Computed mean nearest-neighbour distance and density of states near the Fermi level for crystals of space group P2/m

The following table summarizes the mean nearest-neighbour distance and density of states near the Fermi level of 12 crystals of space group P2/m, as calculated with GPAW at the PBEsol level.

```
crystal   mean nearest-neighbour distance (Å)  DOS within 0.2 eV of the Fermi level (states/eV per atom)
NbMo3N4                                 2.163                                                      0.476
TiTa2VB4                                2.209                                                      0.274
CoAsS                                   2.240                                                      0.448
ZrHfCN                                  2.289                                                      0.253
CuAu3Si4                                2.479                                                      0.343
Al2CuPt                                 2.604                                                      0.321
ScCrMo2                                 2.645                                                      1.067
AlWMo2                                  2.657                                                      0.702
TiMo5                                   2.683                                                      0.607
WMo3                                    2.712                                                      0.583
TaNbW2                                  2.768                                                      0.684
ZrNb7                                   2.796                                                      1.559
```

In most cases, the mean nearest-neighbour distance is larger where the density of states near the Fermi level is higher. This tendency does not hold for NbMo3N4 and ZrHfCN. Although NbMo3N4 has the higher density of states near the Fermi level of the two (0.476 states/eV per atom against 0.253 states/eV per atom), its mean nearest-neighbour distance, 2.163 Å, is smaller than that of ZrHfCN, 2.289 Å. An additional counterexample is provided by ScCrMo2 relative to WMo3. The higher density of states near the Fermi level is found for ScCrMo2 (1.067 states/eV per atom, as opposed to 0.583 states/eV per atom), while the mean nearest-neighbour distance of ScCrMo2, at 2.645 Å, is smaller than that of WMo3 at 2.712 Å. Among the crystals considered, ZrNb7 has the highest density of states near the Fermi level, at 1.559 states/eV per atom, while the lowest density of states near the Fermi level, 0.253 states/eV per atom, is obtained for ZrHfCN.